# Films that contain silver compared by work function, net spin moment per atom and density of states near the Fermi level

This memo covers 6 films that contain silver. Their work function, net spin moment per atom and density of states near the Fermi level come from PBE calculations run in SIESTA 5.4.2 and are given in the table that follows. Keep in mind that the geometries come from an earlier relaxation with PBEsol.

```
crystal          crystal structure                     film  work function (eV)  net moment per atom (μB)  DOS within 0.2 eV of the Fermi level (states/eV per atom)
Ta5Co9Ag6(0001)                  –  10 Å, Ag at the surface                4.94                      0.10                                                      0.651
TiAg2Au(110)                P4/mmm                    9.5 Å                4.20                      0.33                                                      0.686
CoNiAg4Sn2(100)                  –   9 Å, Co at the surface                4.38                      0.17                                                      0.765
CoAg(11-20)                   R-3m                    4.0 Å                4.08                      0.93                                                      1.046
CoAgIr(100)                   Imm2                    5.4 Å                4.01                      1.02                                                      1.125
NiAg(110)                CsCl type                    8.5 Å                4.49                      0.20                                                      1.396
```

Sorting by net spin moment per atom and by work function gives broadly opposite orders, since crystals with a larger net spin moment per atom tend to have a smaller work function. A counterexample: NiAg(110) (net spin moment per atom 0.20 μB, work function 4.49 eV) and CoNiAg4Sn2(100) (net spin moment per atom 0.17 μB, work function 4.38 eV). The net spin moment per atom of NiAg(110) is larger, yet its work function is larger. Of the crystals listed, CoAgIr(100) has the largest net spin moment per atom (1.02 μB) and Ta5Co9Ag6(0001) has the smallest net spin moment per atom (0.10 μB).